I calculated heat capacity at 300 K and elastic constant C44 for 13 crystals with the rock-salt structure with LDA, using VASP 6.6.1. The results are collected in the table below.

| crystal | isobaric heat capacity at 300 K (J/(K·mol of atoms)) | C44 (GPa) |
|---|---|---|
| CaSe | 24.1 | 28.41 |
| SnSe | 25.3 | 17.42 |
| SrS | 23.9 | 26.67 |
| AgCl | 25.2 | 4.33 |
| MgS | 22.8 | 56.80 |
| PbSe | 25.3 | 17.69 |
| TaC | 18.6 | 185.92 |
| ScSe | 24.4 | 26.32 |
| PbTe | 25.4 | 15.50 |
| LiI | 25.6 | 16.94 |
| AlN | 15.9 | 320.71 |
| BaSe | 24.8 | 15.50 |
| ScAs | 23.5 | 43.22 |

Of all the crystals, LiI has the highest heat capacity at 300 K, at 25.6 J/(K·mol of atoms), and AlN has the lowest, at 15.9 J/(K·mol of atoms). Sorting by elastic constant C44 shows a tendency: the crystals with a higher elastic constant C44 mostly have a lower heat capacity at 300 K. An exception is LiI: its elastic constant C44 (16.94 GPa) is higher than that of AgCl (4.33 GPa), yet its heat capacity at 300 K (25.6 J/(K·mol of atoms)) is higher than that of AgCl (25.2 J/(K·mol of atoms)).